Calculations with PET-MAD-S 1.6 in UPET 0.3.1 give the Debye temperature and Young's modulus of the 9 crystals of space group P6/mmm shown in the table.

| crystal | elastic Debye temperature (K) | Young's modulus (GPa) |
|---|---|---|
| VB2 | 1120 | 540.5 |
| TaB2 | 634 | 474.2 |
| HfB2 | 652 | 457.0 |
| NbB2 | 759 | 381.0 |
| ThRu3B2 | 442 | 293.9 |
| Nb4Al3 | 520 | 255.1 |
| LaRu3B2 | 419 | 222.1 |
| SrCaPt10 | 276 | 195.9 |
| BaSb2 | 144 | 31.9 |

At one end of the Debye temperature range stands VB2 with 1120 K. At the other end stands BaSb2 with 144 K. As a rule, though not without exception, a crystal with a higher Debye temperature also has a higher Young's modulus. The trend does not hold for every pair. NbB2 has the higher Debye temperature (759 K against 634 K), yet its Young's modulus is lower than that of TaB2 (381.0 GPa against 474.2 GPa). The 6 crystals that contain boron have a mean Debye temperature of 671 K. The others have a mean of 313 K.